This table collects calculated values for 11 crystals of space group Pm. The properties shown are formation energy, shear modulus and Poisson's ratio, and every value comes from rVV10 calculations in the unnamed code.

| crystal | formation energy (eV/atom) | shear modulus (GPa) | Poisson's ratio |
|---|---|---|---|
| TaNbMo2S8 | -1.060 | 32.59 | 0.254 |
| Nb2S3O | -1.463 | 26.10 | 0.282 |
| BiSb3Se4S2 | -0.337 | 21.92 | 0.249 |
| GeSnSeS | -0.432 | 16.36 | 0.267 |
| Ge3PbSe4 | -0.258 | 15.72 | 0.272 |
| AsP3Te6 | 0.127 | 15.52 | 0.280 |
| Ga2TeSe | -0.433 | 15.23 | 0.269 |
| Sn4TeSeS2 | -0.472 | 14.87 | 0.278 |
| Ge3SnTeSe3 | -0.258 | 12.97 | 0.292 |
| GeSnTeSe | -0.253 | 12.65 | 0.290 |
| Ag2C2SN2O | -0.043 | 3.68 | 0.402 |

Of all the crystals in the table, TaNbMo2S8 has the highest shear modulus, at 32.59 GPa, and Ag2C2SN2O has the lowest shear modulus, at 3.68 GPa. There is a tendency in the table: where the Poisson's ratio is higher, the shear modulus is usually lower. It is a tendency, not a strict law, so some crystals may not follow it. One exception is given by Nb2S3O and Ga2TeSe, with values of Poisson's ratio of 0.282 and 0.269 and values of shear modulus of 26.10 GPa and 15.23 GPa. Here the crystal with the higher Poisson's ratio, Nb2S3O, has the higher shear modulus. It is worth keeping in mind that these calculations do not show whether every crystal here can be made. Some are known only on paper.